This table contains calculated mean nearest-neighbour distance, surface energy and work function for 6 films with (100) faces. Method: r2SCAN+D4. Program: unnamed code.

| crystal | crystal structure | film | mean nearest-neighbour distance (Å) | surface energy (J/m²) | work function (eV) |
|---|---|---|---|---|---|
| MgZn4O5(100) | C2/m | 8.7 Å | 1.9742 | 2.476 | 4.9 |
| Ga2AgAsSe2(100) | I-4m2 | 10.0 Å | 2.4400 | 0.622 | 4.5 |
| LaInO(100) | P4/nmm | 8.1 Å | 2.5340 | 0.784 | 2.8 |
| Ba2Sr2P2O(100) | I4/mmm | 7.2 Å | 2.7599 | 0.965 | 2.5 |
| Th2Ga(100) | I4/mcm | 11.2 Å | 3.0536 | 1.690 | 2.8 |
| Sr2As(100) | I4/mmm | 7.1 Å | 3.2093 | 0.562 | 2.6 |

Ba2Sr2P2O(100) has the smallest work function in the table, at 2.5 eV. The largest work function, 4.9 eV, is found for MgZn4O5(100). Crystals with a larger work function tend to have a smaller mean nearest-neighbour distance. An exception is Th2Ga(100): its work function is larger than that of Ba2Sr2P2O(100) (2.8 eV against 2.5 eV), but its mean nearest-neighbour distance is larger (3.0536 Å against 2.7599 Å).